Here we look at 9 crystals of space group I-42m that contain selenium. For each one, the table gives the mean nearest-neighbour distance, lattice parameter c and formation energy, calculated with PET-OMAD-S+D3(BJ) using UPET.

| crystal | mean nearest-neighbour distance (Å) | c (Å) | formation energy (eV/atom) |
|---|---|---|---|
| LiInCd2Se4 | 2.5182 | 11.75 | -0.64 |
| NaInCd2Se4 | 2.6020 | 11.59 | -0.59 |
| InCd2CuSe4 | 2.4563 | 11.82 | -0.40 |
| InCd2AuSe4 | 2.5729 | 11.78 | -0.31 |
| CdCu2SnSe4 | 2.4179 | 11.26 | -0.27 |
| Cu2ZnSnSe4 | 2.3884 | 11.18 | -0.30 |
| Cu2HgSnSe4 | 2.4189 | 11.30 | -0.19 |
| MgCu2SnSe4 | 2.4104 | 11.20 | -0.43 |
| InCd2AgSe4 | 2.5843 | 11.84 | -0.38 |

Of all the crystals in the table, NaInCd2Se4 has the largest mean nearest-neighbour distance, 2.6020 Å, and Cu2ZnSnSe4 has the smallest, 2.3884 Å. There is a tendency here: a larger lattice parameter c usually goes along with a larger mean nearest-neighbour distance. InCd2CuSe4 and NaInCd2Se4 go against this. With 11.82 Å, InCd2CuSe4 has the larger lattice parameter c (for NaInCd2Se4 it is 11.59 Å), but the mean nearest-neighbour distance of InCd2CuSe4, 2.4563 Å, is smaller than that of NaInCd2Se4, 2.6020 Å.